# Crystals of space group P6_3/mmc: minimum direct gap, volume per atom and density

Using r2SCAN+rVV10 in VASP, we obtained the minimum direct gap, volume per atom and density of 19 crystals of space group P6_3/mmc. The table shows them. The column for mean atomic mass is derived from the formula rather than calculated.

| crystal | mean atomic mass (u) | minimum direct gap (eV) | volume per atom (Å³) | density (g/cm³) |
|---|---|---|---|---|
| WO2 | 71.95 | 1.70 | 11.318 | 10.6 |
| LuGaO3 | 58.54 | 1.52 | 12.812 | 7.6 |
| ScN | 29.48 | 1.53 | 13.425 | 3.6 |
| Li3P | 12.95 | 2.45 | 14.464 | 1.5 |
| SiC | 20.05 | 1.37 | 14.784 | 2.3 |
| WS2 | 82.65 | 1.91 | 18.063 | 7.6 |
| CrSe2 | 69.98 | 0.75 | 18.980 | 6.1 |
| Si | 28.09 | 1.38 | 20.021 | 2.3 |
| GaS | 50.89 | 2.21 | 21.587 | 3.9 |
| HfS2 | 80.87 | 1.22 | 22.194 | 6.1 |
| Na3As | 35.97 | 0.71 | 24.216 | 2.5 |
| HfSe2 | 112.14 | 1.08 | 25.288 | 7.4 |
| WTe2 | 146.35 | 1.07 | 25.735 | 9.4 |
| Na2Te | 57.86 | 1.72 | 26.923 | 3.6 |
| Na3Sb | 47.68 | 1.01 | 28.640 | 2.8 |
| InSe | 96.90 | 0.83 | 29.672 | 5.4 |
| Na3Bi | 69.49 | 0.28 | 30.227 | 3.8 |
| GaTe | 98.66 | 1.09 | 30.420 | 5.4 |
| TlI | 165.64 | 3.12 | 52.660 | 5.2 |

For density, WO2 stands at the top with 10.6 g/cm³. Li3P stands at the bottom with 1.5 g/cm³. The density largely follows the mean atomic mass. Crystals with a higher mean atomic mass mostly show a higher density. An exception is TlI. Its mean atomic mass of 165.64 u is higher than the 71.95 u of WO2. Its density of 5.2 g/cm³ is lower than the 10.6 g/cm³ of WO2. TlI is less dense than WO2 despite its heavier atoms. The reason is the room they take up: the volume per atom is 52.660 Å³, against 11.318 Å³ for WO2.